The volume per atom and density given here for 16 crystals of three elements were obtained by calculation, using PBE as implemented in VASP 6.6.1. Unlike the other columns, the mean atomic mass was not calculated but taken from the formula of each crystal.

```json
[
  {"crystal": "BiAsSe (Cm)", "volume per atom (Å³)": 30.7, "mean atomic mass (u)": 121.0, "density (g/cm³)": 6.55},
  {"crystal": "Zn2CdTe3 (P4mm)", "volume per atom (Å³)": 36.6, "mean atomic mass (u)": 104.3, "density (g/cm³)": 4.74},
  {"crystal": "BaAg2As2 (I4/mmm)", "volume per atom (Å³)": 24.1, "mean atomic mass (u)": 100.6, "density (g/cm³)": 6.93},
  {"crystal": "SmZn3I2 (P4/mmm)", "volume per atom (Å³)": 31.1, "mean atomic mass (u)": 100.0, "density (g/cm³)": 5.34},
  {"crystal": "CaZn2Sb2 (P-3m1)", "volume per atom (Å³)": 26.2, "mean atomic mass (u)": 82.9, "density (g/cm³)": 5.26},
  {"crystal": "MnGa15As16 (I-43m)", "volume per atom (Å³)": 23.7, "mean atomic mass (u)": 71.9, "density (g/cm³)": 5.03},
  {"crystal": "GaInO (P1)", "volume per atom (Å³)": 20.9, "mean atomic mass (u)": 66.8, "density (g/cm³)": 5.32},
  {"crystal": "MgCd3O2 (P-3m1)", "volume per atom (Å³)": 15.2, "mean atomic mass (u)": 65.6, "density (g/cm³)": 7.16},
  {"crystal": "Cu3SbS4 (I-42m)", "volume per atom (Å³)": 20.0, "mean atomic mass (u)": 55.1, "density (g/cm³)": 4.57},
  {"crystal": "Al4FeCo3 (Im-3m)", "volume per atom (Å³)": 11.6, "mean atomic mass (u)": 42.6, "density (g/cm³)": 6.08},
  {"crystal": "MgTi3O4 (Pm-3m)", "volume per atom (Å³)": 9.9, "mean atomic mass (u)": 29.0, "density (g/cm³)": 4.85},
  {"crystal": "Ca2Al2O3 (R-3m)", "volume per atom (Å³)": 15.1, "mean atomic mass (u)": 26.0, "density (g/cm³)": 2.87},
  {"crystal": "GaAl3N4 (Cmmm)", "volume per atom (Å³)": 8.8, "mean atomic mass (u)": 25.8, "density (g/cm³)": 4.90},
  {"crystal": "NaAl2O3 (I4/mmm)", "volume per atom (Å³)": 11.6, "mean atomic mass (u)": 20.8, "density (g/cm³)": 2.97},
  {"crystal": "CaLiF3 (P4/mbm)", "volume per atom (Å³)": 11.0, "mean atomic mass (u)": 20.8, "density (g/cm³)": 3.13},
  {"crystal": "KAlH5 (Immm)", "volume per atom (Å³)": 15.6, "mean atomic mass (u)": 10.2, "density (g/cm³)": 1.08}
]
```

The density ranges from 1.08 g/cm³ for KAlH5 to 7.16 g/cm³ for MgCd3O2. There is a tendency, with some exceptions, for the mean atomic mass to be higher in crystals where the density is higher. Al4FeCo3 and Zn2CdTe3 go against this tendency. The density of Al4FeCo3 (6.08 g/cm³) is higher than that of Zn2CdTe3 (4.74 g/cm³), yet its mean atomic mass (42.6 u) is lower than the mean atomic mass of Zn2CdTe3 (104.3 u). Compared with Al4FeCo3, the crystal Zn2CdTe3 has heavier atoms but still a lower density. The larger volume per atom explains this: 36.6 Å³ for Zn2CdTe3 and 11.6 Å³ for Al4FeCo3. Because PBE usually overestimates volumes slightly, the densities it gives are slightly lower than measured.